Electron affinity, surface energy, minimum direct gap and mean nearest-neighbour distance in a set of films with (010) faces

VASP was used with PBE for all entries. The table holds electron affinity, surface energy, minimum direct gap and mean nearest-neighbour distance. It covers 7 films with (010) faces.

```
crystal,crystal structure,film,electron affinity (eV),surface energy (J/m²),minimum direct gap (eV),mean nearest-neighbour distance (Å)
GaIn3Sb4(010),Cm,6.9 Å,4.3,0.4,0.474,2.7843
Ga3SbP2(010),Imm2,12.2 Å,4.0,0.7,0.670,2.4264
Ga2Te3(010),Cc,19.3 Å,4.3,0.3,0.934,2.6223
Mg2TeS(010),Cm,6.5 Å,3.1,0.4,2.436,2.5052
Zn4CdTeS4(010),R3m,4.0 Å,3.4,0.2,2.502,2.3257
TaGaO4(010),Pmc2_1,10.0 Å,4.7,0.3,2.909,1.9537
SiO2(010),Pna2_1,14.3 Å,4.3,1.9,3.756,1.6072
```

TaGaO4(010) has the largest electron affinity in the table, at 4.7 eV. Mg2TeS(010) has the smallest, at 3.1 eV. Sort the crystals by electron affinity. The minimum direct gap then shows no clear order.